# Calculated effective electron mass, effective hole mass and band gap of crystals that contain barium

For 13 crystals that contain barium, the effective electron mass, effective hole mass and band gap were determined by calculation. The method was PBEsol and the code was VASP.

```json
[
  {"crystal": "Ba3LiRuO6 (R-3c)", "electron mass (mₑ)": 1.51, "hole mass (mₑ)": 1.9, "band gap (eV)": 0.36},
  {"crystal": "BaSc2HfO6 (Pmc2_1)", "electron mass (mₑ)": 1.28, "hole mass (mₑ)": 1.5, "band gap (eV)": 3.48},
  {"crystal": "BaTi2SnO6 (Imm2)", "electron mass (mₑ)": 0.89, "hole mass (mₑ)": 0.9, "band gap (eV)": 1.42},
  {"crystal": "BaHfSi3O9 (P-6c2)", "electron mass (mₑ)": 0.53, "hole mass (mₑ)": 2.9, "band gap (eV)": 4.79},
  {"crystal": "BaW2S6 (C2/m)", "electron mass (mₑ)": 0.53, "hole mass (mₑ)": 0.6, "band gap (eV)": 0.56},
  {"crystal": "K2BaMgP2O8 (P-3m1)", "electron mass (mₑ)": 0.45, "hole mass (mₑ)": 2.4, "band gap (eV)": 5.41},
  {"crystal": "BaTi2SnO7 (Imma)", "electron mass (mₑ)": 0.43, "hole mass (mₑ)": 0.6, "band gap (eV)": 1.12},
  {"crystal": "BaCaBr2F2 (R3m)", "electron mass (mₑ)": 0.43, "hole mass (mₑ)": 1.8, "band gap (eV)": 4.66},
  {"crystal": "Ba3SeS2 (P-3m1)", "electron mass (mₑ)": 0.42, "hole mass (mₑ)": 0.5, "band gap (eV)": 1.91},
  {"crystal": "BaMg2AsP (P4mm)", "electron mass (mₑ)": 0.35, "hole mass (mₑ)": 0.5, "band gap (eV)": 1.06},
  {"crystal": "BaZn2P2 (P-3m1)", "electron mass (mₑ)": 0.34, "hole mass (mₑ)": 0.2, "band gap (eV)": 0.50},
  {"crystal": "BaHfS3 (Pnma)", "electron mass (mₑ)": 0.27, "hole mass (mₑ)": 0.3, "band gap (eV)": 1.10},
  {"crystal": "BaAg2GeS4 (I-42m)", "electron mass (mₑ)": 0.20, "hole mass (mₑ)": 0.5, "band gap (eV)": 0.50}
]
```

In broad terms, the effective hole mass tends to be larger where the effective electron mass is larger. Comparing BaSc2HfO6 with K2BaMgP2O8 illustrates a departure from the trend. With an effective electron mass of 1.28 mₑ against 0.45 mₑ, BaSc2HfO6 might be expected to follow the pattern, yet its effective hole mass of 1.5 mₑ is smaller than the 2.4 mₑ found for K2BaMgP2O8. Another deviation concerns BaW2S6 and BaCaBr2F2. Although the effective electron mass of BaW2S6 is larger (0.53 mₑ versus 0.43 mₑ), its effective hole mass is smaller (0.6 mₑ versus 1.8 mₑ).